Results for magnesium-doped crystals: distance to the site's neighbours, change in volume per atom and maximum gap near the Fermi level

We ran r2SCAN calculations in the unnamed code for 12 magnesium-doped crystals, and the table shows the resulting distance to the site's neighbours, change in volume per atom and maximum gap near the Fermi level.

| crystal | crystal structure | defect | mean distance to neighbours (Å) | change in volume (%) | max. gap near the Fermi level (eV) |
|---|---|---|---|---|---|
| Zn2In2CdO6 | R3m | Mg-doped, cell of 44 atoms | 2.049 | -0.062 | 1.045 |
| SiC | P6_3mc | Mg-doped, cell of 48 atoms | 2.102 | 1.444 | 0.820 |
| Sc3InN4 | Pmm2 | Mg-doped, +2% biaxial strain in the (001) plane, cell of 32 atoms | 2.233 | -0.295 | 1.795 |
| Be3P2 | Ia-3 | Mg-doped, cell of 40 atoms | 2.434 | 2.251 | 1.188 |
| Cu2BiSbS4 | Pmn2_1 | Mg-doped, cell of 32 atoms | 2.503 | -0.911 | 0.836 |
| AlGaInAs3 | Cm | Mg-doped, cell of 36 atoms | 2.569 | 0.855 | 1.010 |
| CdSe | zinc blende | Mg-doped, cell of 32 atoms | 2.581 | -0.581 | 1.163 |
| InAs | wurtzite | Mg-doped, cell of 48 atoms | 2.601 | -0.331 | 0.252 |
| Sc2Au2GeSn | P-4m2 | Mg-doped, cell of 24 atoms | 2.707 | -0.067 | 0.246 |
| InSb | zinc blende | Mg-doped, cell of 32 atoms | 2.799 | -0.383 | 0.210 |
| PbSe | rock salt | Mg-doped, cell of 32 atoms | 2.891 | -1.685 | 0.651 |
| GeTe | R3m | Mg-doped, cell of 32 atoms | 3.025 | -0.488 | 0.691 |

If you sort by maximum gap near the Fermi level, Mg-doped Sc3InN4 comes out on top with 1.795 eV, while Mg-doped InSb sits at the bottom with 0.210 eV. The distance to the site's neighbours mostly runs against the maximum gap near the Fermi level: when the maximum gap near the Fermi level is larger, the distance to the site's neighbours is usually smaller. The trend does not hold for Mg-doped CdSe and Mg-doped SiC. Mg-doped CdSe has a larger maximum gap near the Fermi level than Mg-doped SiC (1.163 eV and 0.820 eV). Its distance to the site's neighbours of 2.581 Å is still larger than the 2.102 Å of Mg-doped SiC.